Calculated Fermi velocity, volume per atom and density of states near the Fermi level of crystals of two elements

Listed below are the Fermi velocity, volume per atom and density of states near the Fermi level of 16 crystals of two elements, as calculated using PBE and the GPAW 26.7.0 code. The mean atomic mass is not a calculated quantity but follows directly from the chemical formula.

| crystal | mean Fermi velocity (×10⁵ m/s) | mean atomic mass (u) | volume per atom (Å³) | DOS within 0.2 eV of the Fermi level (states/eV per atom) |
|---|---|---|---|---|
| BeCo (CsCl type) | 3.46 | 34.0 | 8.8 | 0.953 |
| Sc2C (CdI2 type) | 2.09 | 34.0 | 18.0 | 0.899 |
| SiGe (P2/c) | 10.70 | 50.4 | 17.3 | 0.383 |
| Al2In (I4/mmm) | 12.21 | 56.3 | 20.1 | 0.411 |
| Ru2N (R-3m) | 4.25 | 72.0 | 11.2 | 1.093 |
| CuMo (P4/mmm) | 5.51 | 79.7 | 13.9 | 0.726 |
| NiRu (Cmmm) | 2.66 | 79.9 | 12.7 | 1.887 |
| Al2Pb (I4/mmm) | 11.12 | 87.1 | 22.5 | 0.482 |
| YAg (CsCl type) | 5.43 | 98.4 | 24.1 | 0.657 |
| MnPt (CsCl type) | 6.25 | 125.0 | 15.3 | 0.555 |
| IrSn2 (fluorite) | 7.29 | 143.2 | 22.1 | 0.460 |
| TiTa3 (Cmmm) | 3.31 | 147.7 | 18.0 | 1.670 |
| InAu (CsCl type) | 10.76 | 155.9 | 21.4 | 0.433 |
| NbW3 (P2/m) | 7.51 | 161.1 | 16.5 | 0.382 |
| GePb2 (fluorite) | 7.42 | 162.3 | 31.2 | 0.290 |
| HgTe (CsCl type) | 7.35 | 164.1 | 27.5 | 0.803 |

In general, a higher density of states near the Fermi level is accompanied by a lower Fermi velocity. One departure from the trend involves Al2Pb and GePb2: Al2Pb has the higher density of states near the Fermi level of the two (0.482 states/eV per atom versus 0.290 states/eV per atom) but the higher Fermi velocity (11.12 ×10⁵ m/s versus 7.42 ×10⁵ m/s).